### Density of states near the Fermi level, density and lattice parameter a for a set of crystals of space group R-3m that contain carbon

For 13 crystals of space group R-3m that contain carbon, the density of states near the Fermi level, density and lattice parameter a were calculated with r2SCAN. The calculations were run in the unnamed code, and the results are collected in the table below. The column of mean atomic masses is derived from the formula, not from the calculations.

```
crystal  mean atomic mass (u)  DOS within 0.2 eV of the Fermi level (states/eV per atom)  density (g/cm³)  a (Å)
AlW2C                  101.67                                                      0.615            12.82  2.909
TaW2C                  140.16                                                      0.533            16.58  3.034
Ti3C2                   33.52                                                      0.523             4.61  3.072
TiCrC2                  30.97                                                      0.447             5.64  2.949
Nb4VC5                  48.26                                                      0.419             7.42  3.133
ZrW3C4                  86.35                                                      0.401            13.12  3.140
Nb5CN4                  53.26                                                      0.399             8.14  3.137
Nb4C3                   58.24                                                      0.377             7.73  3.145
TiV2C2                  34.75                                                      0.330             5.46  2.957
Ti2AlC                  33.68                                                      0.326             4.02  3.056
ZrNb3C4                 52.25                                                      0.314             7.44  3.206
Zr5C2N3                 52.22                                                      0.239             6.95  3.282
In4C3                   70.76                                                      0.025             6.93  3.746
```

The table shows a tendency for the lattice parameter a to decrease as the density of states near the Fermi level increases. The tendency does not hold for Nb4VC5 and TiV2C2. Of the two, Nb4VC5 has the higher density of states near the Fermi level, at 0.419 states/eV per atom compared with 0.330 states/eV per atom. Its lattice parameter a, however, is larger: 3.133 Å compared with 2.957 Å. The density of states near the Fermi level ranges from 0.025 states/eV per atom for In4C3 to 0.615 states/eV per atom for AlW2C. The mean density of states near the Fermi level is 0.516 states/eV per atom for the 3 crystals that contain tungsten. It is 0.340 states/eV per atom for all other crystals in the table.